Mean nearest-neighbour distance and Young's modulus for a set of crystals that contain beryllium

The following table gathers 12 crystals that contain beryllium, together with their mean nearest-neighbour distance and Young's modulus as calculated at the MACE-MPA-0 level in MACE.

```
crystal      structure  mean nearest-neighbour distance (Å)  Young's modulus (GPa)
BeNi         CsCl type                                 2.27                  226.2
TaBe2SbAs4        Pmm2                                 2.36                   55.3
BeCo2O3           Imm2                                 1.78                  105.5
Be3B2O6       P4_2/mnm                                 1.55                  274.2
BeAg2SnSe4         I-4                                 2.40                   44.0
Be3CdTe3Se        Pmm2                                 2.43                   81.3
BeCdSnPbAs4        I-4                                 2.44                   52.9
ZnBeO2          Pmn2_1                                 1.73                  193.1
Na2BeSiO4           Pc                                 1.82                  134.1
BeCuO2           I-42d                                 1.74                  139.8
ZnBe2CdO4           Pm                                 1.77                  163.0
Be3PbO4          P-62c                                 1.73                  160.2
```

Crystals with a higher Young's modulus tend to have a smaller mean nearest-neighbour distance. Contrary to this tendency, BeNi has a higher Young's modulus than BeCuO2 (226.2 GPa against 139.8 GPa), while its mean nearest-neighbour distance is larger (2.27 Å against 1.74 Å). The mean nearest-neighbour distance is largest for BeCdSnPbAs4, at 2.44 Å, and smallest for Be3B2O6, at 1.55 Å.